**Band gap, electron affinity and surface energy in a set of films that contain oxygen**

We calculated the band gap, electron affinity and surface energy of 10 films that contain oxygen with r2SCAN+D3(BJ)-ATM, using the unnamed plane-wave code, and the results are collected in the table.

| crystal | crystal structure | film | band gap (eV) | electron affinity (eV) | surface energy (J/m²) |
|---|---|---|---|---|---|
| Ta2O5(010) | Cmmm | 19.5 Å | 1.421 | 4.468 | 0.911 |
| MgZnO2(11-20) | R-3m | 4.5 Å | 0.481 | 4.054 | 2.408 |
| TaNbO5(010) | P2_1/m | 9.6 Å | 2.537 | 3.911 | 0.992 |
| Sc2TaNbO8(010) | Cmmm | 6.9 Å | 3.514 | 3.829 | 0.636 |
| BiVO4(101) | I4_1/a | 14.0 Å | 2.643 | 3.597 | 0.572 |
| SrTiO3(100) | I4/mcm | 8.3 Å | 2.848 | 3.583 | 1.414 |
| Sr2ZrTiO6(100) | I4/m | 8.3 Å | 3.377 | 2.911 | 1.391 |
| TaAlO4(001) | C2/m | 6.1 Å | 4.884 | 2.258 | 1.038 |
| Li2MgZrO4(100) | I-4m2 | 4.2 Å | 4.371 | 1.150 | 1.079 |
| Ba2ZrO4(100) | I4/mmm | 8.3 Å | 3.232 | 0.681 | 1.056 |

No crystal in the table exceeds Ta2O5(010) in electron affinity, which reaches 4.468 eV there, and none falls below Ba2ZrO4(100), at 0.681 eV. As a rule, though not a strict one, the crystals with a larger electron affinity are those with a smaller band gap. One exception is Sc2TaNbO8(010) compared with SrTiO3(100). Although the electron affinity of Sc2TaNbO8(010) is larger, at 3.829 eV against 3.583 eV, its band gap of 3.514 eV is larger than the 2.848 eV of SrTiO3(100). Averaged over the 3 crystals that contain zirconium, the electron affinity comes to 1.581 eV. For the remaining crystals the mean is 3.671 eV.